# Worked example: Debye temperature and Poisson's ratio of crystals of space group P-62m that contain gallium

Using PET-OMat-S as implemented in UPET 0.3.1, the Debye temperature and Poisson's ratio were calculated for 14 crystals of space group P-62m that contain gallium. The results are shown below.

```
crystal      elastic Debye temperature (K)  Poisson's ratio
GaPt2                               195.87            0.416
Hf6Ga2Mo                            190.58            0.382
GaPd2                               271.54            0.368
CrGaP                               375.42            0.361
YGaPt                               230.10            0.353
Hf6Ga2W                             212.10            0.350
Hf6Ga2Re                            215.88            0.345
Zr6GaTe2                            300.00            0.311
Sc5GaN6                             602.72            0.304
HfZnGa                              292.96            0.288
Sc3Al3Ga2Ru                         436.87            0.252
Sc3Al3Ga2Ir                         434.95            0.222
Sc3Al3Ga2Pt                         439.70            0.212
Sc3Al3Ga2Ni                         500.52            0.204
```

In this set, no crystal has a Poisson's ratio above that of GaPt2 (0.416), and none has one below that of Sc3Al3Ga2Ni (0.204). If we order the crystals by Poisson's ratio, the Debye temperature mostly falls along the list.

Check GaPd2 and Hf6Ga2W for yourself. GaPd2 has the higher Poisson's ratio (0.368, against 0.350 for Hf6Ga2W), yet its Debye temperature (271.54 K) is higher than that of Hf6Ga2W (212.10 K). Likewise, CrGaP and Hf6Ga2Re do not follow the tendency. For CrGaP we find a Poisson's ratio of 0.361 and a Debye temperature of 375.42 K, for Hf6Ga2Re a Poisson's ratio of 0.345 and a Debye temperature of 215.88 K. So CrGaP has the higher Poisson's ratio, while its Debye temperature is higher. Of the crystals in the table, 4 contain aluminium. Their mean Poisson's ratio is 0.223, compared with 0.348 for all the others.